Minimum direct gap, Poisson's ratio and Debye temperature for a set of crystals that contain hafnium

All entries are calculated values: the minimum direct gap, Poisson's ratio and Debye temperature of 13 crystals that contain hafnium, computed with PBEsol using VASP.

| crystal | minimum direct gap (eV) | Poisson's ratio | elastic Debye temperature (K) |
|---|---|---|---|
| MgHfB2O6 (R-3) | 5.07 | 0.266 | 600.80 |
| HfO2 (Pa-3) | 4.43 | 0.317 | 479.88 |
| HfTiS4 (P2_1/m) | 0.59 | 0.291 | 345.18 |
| Ba2ZrHfO6 (Fm-3m) | 3.28 | 0.244 | 510.16 |
| HfSnSe2S2 (C2) | 1.09 | 0.261 | 127.79 |
| BaSrHf2O6 (Cmmm) | 3.71 | 0.243 | 490.29 |
| Hf2SN2 (P6_3/mmc) | 1.89 | 0.309 | 393.18 |
| HfSi2GeO8 (Pmmm) | 1.75 | 0.267 | 727.82 |
| BaSrHf2O6 (I-42m) | 3.88 | 0.242 | 485.75 |
| HfWN2O2 (Pc) | 1.16 | 0.288 | 495.35 |
| HfTi2SnO8 (P2) | 3.15 | 0.378 | 422.73 |
| HfS2 (Pca2_1) | 1.37 | 0.298 | 322.72 |
| ZrHfTeO3 (Pmm2) | 1.41 | 0.213 | 256.33 |

- With 0.378, HfTi2SnO8 has the highest Poisson's ratio of all entries, whereas the Poisson's ratio of ZrHfTeO3, 0.213, is the lowest.
- Debye temperature and Poisson's ratio do not appear to be related in any clear way here.
- Although the Debye temperature of HfO2, 479.88 K, is almost equal to that of BaSrHf2O6 (I-42m), 485.75 K, their Poisson's ratios differ clearly, at 0.317 and 0.242.

These calculations say nothing about whether all of the crystals can be made, and some exist only on paper.